This table holds calculated band gap and effective hole mass of 19 crystals that contain oxygen. Method: LDA, program: CP2K. Atomic positions and cells were first relaxed with PBEsol.

| crystal | structure | band gap (eV) | hole mass (mₑ) |
|---|---|---|---|
| YGa2InO6 | P-3m1 | 1.815 | 1.934 |
| Sc2ZnO4 | spinel | 2.943 | 0.929 |
| La2SO2 | P-3m1 | 2.791 | 1.350 |
| La2MgO4 | I4/mmm | 2.300 | 1.798 |
| Ge3N2O3 | Cmc2_1 | 1.230 | 0.930 |
| La2SeO2 | P-3m1 | 2.145 | 0.859 |
| SiGeAs2O | Cc | 0.724 | 0.518 |
| TiSnPb2O6 | Pmm2 | 1.923 | 0.543 |
| GeSnO4 | Pmn2_1 | 0.778 | 1.512 |
| Mg3CdO4 | Cm | 1.219 | 2.122 |
| ZnCr2O4 | I4_1/amd | 1.118 | 2.361 |
| Mg2Zn2SiGeO8 | Imm2 | 2.392 | 1.129 |
| LaScInBiO6 | Pm | 1.857 | 1.978 |
| Cs3As5O9 | P31m | 2.918 | 1.723 |
| Zr3N2O3 | Cmc2_1 | 2.729 | 1.713 |
| Mn2SeSO8 | Amm2 | 0.490 | 1.106 |
| Sc2AlBiO6 | P-6m2 | 1.811 | 0.737 |
| YScIn2O6 | R3 | 2.626 | 1.498 |
| AlGa3O6 | R3 | 3.198 | 1.422 |

Here the effective hole mass says little about the band gap. The 3 crystals that contain indium have a mean effective hole mass of 1.803 mₑ, the others one of 1.297 mₑ. As usual for LDA, the calculated band gaps are likely smaller than measured values.